Crystals that contain gold: computed densities of states near the Fermi level

For 12 crystals that contain gold, densities of states near the Fermi level were calculated with PBE in GPAW. The table sums up what came out. The crystal structures had been relaxed beforehand with PBEsol. The mean atomic mass column is worked out from the formula and is not an output of the calculations.

\begin{tabular}{lrr}
\hline
crystal & mean atomic mass (u) & DOS within 0.2 eV of the Fermi level (states/eV per atom) \\
\hline
LiAlCuAu (F-43m) & 73.61 & 0.259 \\
CuAg4AuSn2 (Amm2) & 116.18 & 0.268 \\
Ag2AuSn (Pm) & 132.85 & 0.286 \\
CuAuSb (P4/nmm) & 127.43 & 0.318 \\
Cu2Au (cubic Laves) & 108.02 & 0.325 \\
Au2PbP2 (Cmcm) & 132.62 & 0.326 \\
CuAuBi (P4/nmm) & 156.50 & 0.365 \\
Ag2AuBi2 (Cmce) & 166.13 & 0.401 \\
MnAl5Co2AuPt (Pm) & 69.98 & 0.437 \\
CuAuPdSn (P3m1) & 121.41 & 0.443 \\
AuPd2Sn (Ama2) & 132.13 & 0.475 \\
V3Au (Pm-3n) & 87.45 & 1.777 \\
\hline
\end{tabular}

Of all the crystals listed, V3Au has the highest density of states near the Fermi level (1.777 states/eV per atom) and LiAlCuAu the lowest (0.259 states/eV per atom). Knowing the mean atomic mass of a crystal here tells you little about its density of states near the Fermi level.